### Results for crystals that contain copper: Fermi velocity and maximum atomic spin moment

Below are Fermi velocity and maximum atomic spin moment of 9 crystals that contain copper. All values come from PBE calculations run in CP2K.

```
crystal	structure	mean Fermi velocity (×10⁵ m/s)	max. spin moment of an atom (μB)
Co2CuRu	P-6m2	3.1	1.338
Fe2CoCu	Pmmm	3.1	2.709
CoCu	R-3m	3.9	1.743
VCuS2	P-3m1	1.3	2.305
CuClF	half-Heusler	0.8	0.555
AlCoCu2	P4mm	4.0	0.409
TiCoCuPt	P4mm	2.1	0.000
CrCuAsI	R3m	2.1	3.548
TiCoNiCu	P4mm	2.8	0.808
```

This table shows no consistent relation between the Fermi velocity and the maximum atomic spin moment. The Fermi velocity spans 0.8 ×10⁵ m/s (CuClF) to 4.0 ×10⁵ m/s (AlCoCu2).

Caveat: the calculations say nothing on whether all these crystals can be made, and some are paper crystals only.